### Table of formation energy, volume per atom and band gap for crystals of space group C2/m that contain oxygen

The table lists the formation energy, volume per atom and band gap of 7 crystals of space group C2/m that contain oxygen, calculated with PBE in VASP. Mean atomic masses are given for reference and were obtained from the formulae, not from the calculations. It is known that PBE usually gives smaller band gaps than are measured.

| crystal | formation energy (eV/atom) | mean atomic mass (u) | volume per atom (Å³) | band gap (eV) |
|---|---|---|---|---|
| Y6TaNbO14 | −3.4078 | 46.9 | 13.39 | 3.03 |
| YInO3 | −2.5009 | 50.3 | 14.53 | 2.62 |
| Li2V4O11 | −2.3060 | 23.2 | 11.68 | 1.32 |
| V4Ag2O11 | −1.9385 | 35.0 | 12.52 | 0.67 |
| GeSn3O8 | −1.6097 | 46.4 | 11.86 | 0.61 |
| HfRuPb2O6 | −1.7746 | 79.0 | 13.35 | 0.00 |
| Ca2VTeO6 | −2.1906 | 35.5 | 12.65 | 0.00 |

On the whole, the band gap is smaller where the formation energy is higher, although the tendency is not strict. An exception is seen for GeSn3O8 and Ca2VTeO6: GeSn3O8 has the higher formation energy of the two (−1.6097 eV/atom against −2.1906 eV/atom), yet its band gap is larger (0.61 eV against 0.00 eV).